Results for point defects in crystals that contain carbon: outward shift of the neighbours, maximum shift of a host atom and defect formation energy

We calculated outward shift of the neighbours, maximum shift of a host atom and defect formation energy for 18 point defects in crystals that contain carbon. The runs used MACE-MPA-0 in MACE 0.3.16. Results are in the table.

| crystal | crystal structure | defect | mean outward shift of neighbours (Å) | max. shift of a host atom (Å) | defect formation energy (eV) |
|---|---|---|---|---|---|
| TiTaNbC3 | P2/m | Ti vacancy, cell of 23 atoms | 0.074 | 0.09 | 5.9 |
| SiC | P6_3mc | C-on-Si antisite (site 3 of 3), cell of 48 atoms | -0.196 | 0.22 | 4.7 |
| TaSiC2 | P3m1 | Si vacancy (site 2 of 3), cell of 35 atoms | 0.342 | 0.38 | 4.7 |
| Hf3Ti3C2N4 | Cm | Ti vacancy (next to 2 C and 4 N), cell of 35 atoms | 0.102 | 0.15 | 4.2 |
| ZrHf3CN3 | Pmm2 | N vacancy (site 2 of 3), cell of 31 atoms | 0.035 | 0.06 | 3.7 |
| Zr2CO | P4/mmm | Zr vacancy (next to 4 C and 2 O), cell of 31 atoms | 0.051 | 0.09 | 3.7 |
| ZrNbCN | P4/mmm | N vacancy, cell of 31 atoms | 0.063 | 0.10 | 2.8 |
| Si3C | P-4m2 | C-on-Si antisite (next to 2 C), +1.2% biaxial strain in the (001) plane, cell of 32 atoms | -0.348 | 0.35 | 2.5 |
| Nb4P3C | P3m1 | Nb vacancy (site 7 of 8), cell of 47 atoms | -0.153 | 0.21 | 2.1 |
| Ti2CN | R-3m | C-on-N antisite, cell of 28 atoms | -0.011 | 0.01 | 1.9 |
| Ta2WC3 | Cmcm | W-on-Ta antisite (site 2 of 2), cell of 24 atoms | -0.009 | 0.14 | 1.7 |
| Nb5CN4 | I4/m | Nb vacancy (next to 1 C and 5 N), cell of 29 atoms | 0.049 | 0.22 | 0.8 |
| Ti3Ta3C4N2 | P4mm | C vacancy (site 3 of 4), cell of 47 atoms | 0.089 | 0.11 | 0.6 |
| Ti3NbC4 | R-3m | C vacancy (next to 3 Nb and 3 Ti), cell of 31 atoms | 0.077 | 0.09 | 0.6 |
| TiSi4C5 | R3m | Si-on-Ti antisite, cell of 40 atoms | -0.086 | 0.12 | 0.1 |
| Si2GeSnC2 | P3m1 | Ge vacancy, cell of 23 atoms | -0.414 | 0.46 | 0.0 |
| SiPbC2 | P3m1 | Si-on-C antisite (site 6 of 6), cell of 36 atoms | 0.269 | 0.59 | -0.4 |
| SiGe2Pb3C6 | P31m | C vacancy (next to 1 Ge and 3 Pb), cell of 35 atoms | -0.114 | 0.19 | -1.8 |

There is no clear trend between the maximum shift of a host atom and the defect formation energy here. The maximum shift of a host atom of the Si-on-C antisite in SiPbC2 is the largest in the set (0.59 Å). The maximum shift of a host atom of the C-on-N antisite in Ti2CN is the smallest (0.01 Å). Mean maximum shift of a host atom: 0.33 Å for the 7 crystals that contain silicon, 0.12 Å for the rest. The defects are neutral. Their energies are for atoms exchanged with the pure elements.